**Calculated volume per atom and Young's modulus of crystals that contain manganese**

The table lists volume per atom and Young's modulus for 8 crystals that contain manganese, calculated with PET-OMat-S in UPET.

```
crystal             volume per atom (Å³)  Young's modulus (GPa)
MnZnCo4S8 (F-43m)                   16.0                    106
MnMoN (P2/c)                        11.1                    225
MnFe3Pd2Pt2 (P4mm)                  14.2                    185
MnCoB4 (Pmm2)                        7.7                    409
MnCo2Pd2 (R3m)                      13.4                    144
SrTiMnSe4 (Imma)                    26.4                     49
Mn2CoNi5 (Pmmm)                     11.2                    223
MnNiPd2O4 (C2/m)                    11.5                    182
```

The volume per atom and the Young's modulus tend to move in opposite directions: a larger volume per atom mostly comes with a lower Young's modulus. Compare MnFe3Pd2Pt2 and MnCo2Pd2: the volume per atom is larger for MnFe3Pd2Pt2 (14.2 Å³, against 13.4 Å³), but the Young's modulus is higher (185 GPa, against 144 GPa). SrTiMnSe4 has the largest volume per atom in the table, 26.4 Å³, and MnCoB4 the smallest, 7.7 Å³.